### Table of effective electron mass, elastic constant C44 and Young's modulus for crystals that contain tantalum

This table reports the effective electron mass, elastic constant C44 and Young's modulus of 14 crystals that contain tantalum, calculated with PBEsol using VASP 6.6.1.

| crystal | electron mass (mₑ) | C44 (GPa) | Young's modulus (GPa) |
|---|---|---|---|
| Rb2KTaO8 (I-42m) | 1.44 | 11 | 35.52 |
| TaAu3S4 (P-43m) | 0.22 | 15 | 53.65 |
| Ta2PbO6 (P-31m) | 0.89 | 39 | 118.63 |
| CaTa2O6 (P-31m) | 1.32 | 43 | 136.49 |
| Li2TaCo3O8 (R-3m) | 1.87 | 53 | 167.25 |
| NaTaN2 (R-3m) | 0.59 | 54 | 246.10 |
| Ta2Zn2O7 (Fd-3m) | 0.28 | 64 | 191.11 |
| TaTlPt (half-Heusler) | 0.69 | 66 | 156.34 |
| Ta2ZnO6 (P4_2/mnm) | 0.91 | 79 | 222.82 |
| TaCoSn (half-Heusler) | 1.20 | 81 | 237.81 |
| SrTaNO2 (P4mm) | 0.46 | 91 | 229.93 |
| TaGaPt (half-Heusler) | 0.19 | 99 | 200.95 |
| TaAlPt (half-Heusler) | 0.14 | 101 | 220.09 |
| Cs2TaNbO6 (Fm-3m) | 0.39 | 114 | 300.62 |

The lowest Young's modulus is found for Rb2KTaO8 (35.52 GPa), the highest Young's modulus for Cs2TaNbO6 (300.62 GPa). Moving to entries with a higher Young's modulus, one usually finds that the elastic constant C44 is higher as well. An exception is NaTaN2: its Young's modulus (246.10 GPa) is higher than that of TaGaPt (200.95 GPa), yet its elastic constant C44, 54 GPa, is lower than that of TaGaPt (99 GPa).

From calculations of this kind alone, it is not clear that all of these crystals can be made, and some exist only on paper.